This table records the calculated electron affinity and minimum direct gap for 10 sheets that contain iodine. All calculations were done with LDA in GPAW 26.7.0. The geometries came from an earlier relaxation with PBE+D3(BJ).

| crystal | form | electron affinity (eV) | minimum direct gap (eV) |
|---|---|---|---|
| MgI2 | 3 layers | 3.016 | 3.7 |
| YIO | 2 layers | 3.123 | 3.6 |
| YBiI6 | 2 layers | 3.795 | 2.9 |
| CdI2 | turned 180°, I over I | 3.977 | 2.6 |
| SnPb3I8 | single layer | 4.144 | 2.3 |
| MgZnI4 | single layer | 4.487 | 2.2 |
| PbI2 | 3 layers | 3.929 | 2.2 |
| MgHgI4 | single layer | 4.158 | 1.9 |
| Sb2SeSI2 | single layer | 4.388 | 1.6 |
| TeI | single layer | 4.668 | 0.6 |

A larger electron affinity tended to go with a smaller minimum direct gap in this set. SnPb3I8 did not follow this tendency. Its electron affinity was larger than that of PbI2 (4.144 eV against 3.929 eV), yet its minimum direct gap was larger, at 2.3 eV against 2.2 eV. The largest minimum direct gap in the table was found for MgI2 (3.7 eV), the smallest minimum direct gap for TeI (0.6 eV).